# Calculated transverse speed of sound and lattice parameter a for crystals with the rock-salt structure

The table lists the transverse speed of sound and lattice parameter a of 9 crystals with the rock-salt structure. I calculated all values with GFN1-xTB in tblite 0.8.0.

```
crystal  transverse speed of sound (km/s)  a (Å)
VC                                  4.398  4.123
TiN                                 4.256  4.186
TiC                                 5.265  4.280
BAs                                 3.644  4.514
BeSe                                4.215  4.933
SiGe                                3.048  5.281
InP                                 2.894  5.435
AgCl                                1.276  5.580
AgBr                                1.322  5.858
```

The transverse speed of sound is highest for TiC (5.265 km/s) and lowest for AgCl (1.276 km/s). Where the transverse speed of sound is higher, the lattice parameter a is mostly smaller. The tendency does not hold for TiC and VC. With 5.265 km/s against 4.398 km/s, TiC has the higher transverse speed of sound, but its lattice parameter a, 4.280 Å, is larger than that of VC, 4.123 Å.